# Computed mean nearest-neighbour distance, net spin moment per atom and formation energy for crystals of space group F-43m

This table gives calculated mean nearest-neighbour distance, net spin moment per atom and formation energy for 13 crystals of space group F-43m. The calculations used PBEsol and were run in VASP.

```
crystal	mean nearest-neighbour distance (Å)	net moment per atom (μB)	formation energy (eV/atom)
YScFe4	2.605	0.89	-0.1746
ErNi4Au	2.554	0.62	-0.3320
ErYZnCd	3.129	0.62	-0.3745
EuCdHgPd	3.036	1.73	-0.4578
CaMn4ZnSe8	2.533	1.14	-0.5263
AlMo4Se8	2.435	0.06	-0.6553
Sc4MnZnSe8	2.523	0.36	-1.3488
SrFeSnBiO6	2.093	0.29	-1.4720
Mn4ZnCuO8	1.931	0.64	-1.5836
MgCr4CoO8	1.968	1.07	-1.9386
BaCaAlRuO6	2.075	0.26	-2.3853
CsNaMnF6	2.082	0.33	-2.6106
CsKMnF6	2.092	0.33	-2.7106
```

ErYZnCd has the largest mean nearest-neighbour distance in the table, at 3.129 Å. Mn4ZnCuO8 has the smallest mean nearest-neighbour distance, at 1.931 Å. Crystals with a higher formation energy tend to have a larger mean nearest-neighbour distance as well.

Mn4ZnCuO8 and CsKMnF6 run the other way. The formation energy of Mn4ZnCuO8, at -1.5836 eV/atom, is higher than the -2.7106 eV/atom of CsKMnF6, yet the mean nearest-neighbour distance of Mn4ZnCuO8 is smaller, at 1.931 Å against 2.092 Å. Likewise, YScFe4 has a higher formation energy than ErYZnCd, at -0.1746 eV/atom against -0.3745 eV/atom, and still a smaller mean nearest-neighbour distance, at 2.605 Å against 3.129 Å. Some of these crystals exist only on paper. Whether the others can all be made is not something these calculations show.